The table below lists the formation energy and band gap of 15 crystals of space group P3m1, all calculated with WC in Quantum ESPRESSO 7.5.

```
crystal     formation energy (eV/atom)  band gap (eV)
HfNbMo2C2                        −0.44           0.00
HgCdSe2                          −0.36           0.00
Ti2Ta2CN                         −0.96           0.00
Ga2InSbAs2                       −0.14           0.00
In2AuPd2                         −0.41           0.00
ZrWC                             −0.39           0.00
MgHgSe2                          −0.69           0.20
Si3Ge                             0.02           0.38
ZnSiN2                           −0.59           0.69
MgZnHgS3                         −0.78           0.81
BaMg2AsP                         −0.97           1.02
CaMg2AsP                         −0.97           1.22
SrMg2AsP                         −0.99           1.28
GaAlP2                           −0.49           1.36
ScAlInN3                         −1.00           1.65
```

Now compare formation energy with band gap. On the whole, the crystals with a higher formation energy are the ones whose band gap is smaller. An exception appears with Si3Ge and HfNbMo2C2. Although Si3Ge has the higher formation energy (0.02 eV/atom against −0.44 eV/atom), its band gap of 0.38 eV is larger than the 0.00 eV of HfNbMo2C2. The series CaMg2AsP 1.22 eV, SrMg2AsP 1.28 eV, BaMg2AsP 1.02 eV changes only one element, moving down a group, but the band gap neither rises nor falls throughout. Among the crystals, 4 contain phosphorus. Their band gap averages 1.22 eV, and that of the other crystals averages 0.34 eV.